**Films with (001) faces that contain silicon: density of states near the Fermi level and work function**

This file holds density of states near the Fermi level and work function for 11 films with (001) faces that contain silicon. The values come from r2SCAN calculations run in GPAW 26.7.0. The crystal structures were relaxed with PBEsol before these calculations.

| crystal | crystal structure | film | DOS within 0.2 eV of the Fermi level (states/eV per atom) | work function (eV) |
|---|---|---|---|---|
| BaSi(001) | – | 10 Å, Ba at the surface | 0.61 | 2.5 |
| ZrSi2(001) | Fddd | 11.2 Å | 0.43 | 3.3 |
| HfTiSi4(001) | – | 8 Å, Hf at the surface | 0.48 | 3.6 |
| TiSiGe(001) | C2/c | 10.8 Å | 0.58 | 3.9 |
| MoSi(001) | P2_13 | 9.7 Å | 0.67 | 4.1 |
| TaSi2(001) | I4/mmm | 12.2 Å | 0.31 | 4.2 |
| NbSi2(001) | I4/mmm | 16.4 Å | 0.30 | 4.2 |
| WSi2(001) | I4/mmm | 7.8 Å | 0.46 | 4.6 |
| WSiGe(001) | – | 8 Å, Ge at the surface | 0.50 | 4.6 |
| NiPdSi2(001) | P2_1/m | 11.7 Å | 0.38 | 4.6 |
| Re2SiGe(001) | P2_1 | 9.7 Å | 0.64 | 4.7 |

The density of states near the Fermi level does not follow the work function in any clear way in these data. The 3 crystals that contain germanium have a mean density of states near the Fermi level of 0.57 states/eV per atom. The others have a mean of 0.46 states/eV per atom. The density of states near the Fermi level is highest for MoSi(001) and lowest for NbSi2(001). The values are 0.67 states/eV per atom and 0.30 states/eV per atom.